# Crystals with the zinc-blende structure, calculated lattice parameter a and density

The table lists lattice parameter a and density for 7 crystals with the zinc-blende structure, calculated with PBE+D4 in GPAW 26.7.0. Mean atomic mass is not a calculated result. It follows from the formula.

```
crystal  a (Å)  mean atomic mass (u)  density (g/cm³)
BP       4.506                 20.89              3.0
CuI      6.002                 95.22              5.8
BeTe     5.594                 68.31              5.2
HgSe     6.196                139.78              7.8
HgTe     6.542                164.09              7.8
InAs     6.100                 94.87              5.6
CdTe     6.492                120.00              5.8
```

A larger lattice parameter a generally goes with a higher mean atomic mass here, though not in every case. InAs and CuI go against this: InAs has the larger lattice parameter a (6.100 Å against 6.002 Å) but the lower mean atomic mass (94.87 u against 95.22 u). The largest lattice parameter a belongs to HgTe (6.542 Å), the smallest lattice parameter a to BP (4.506 Å).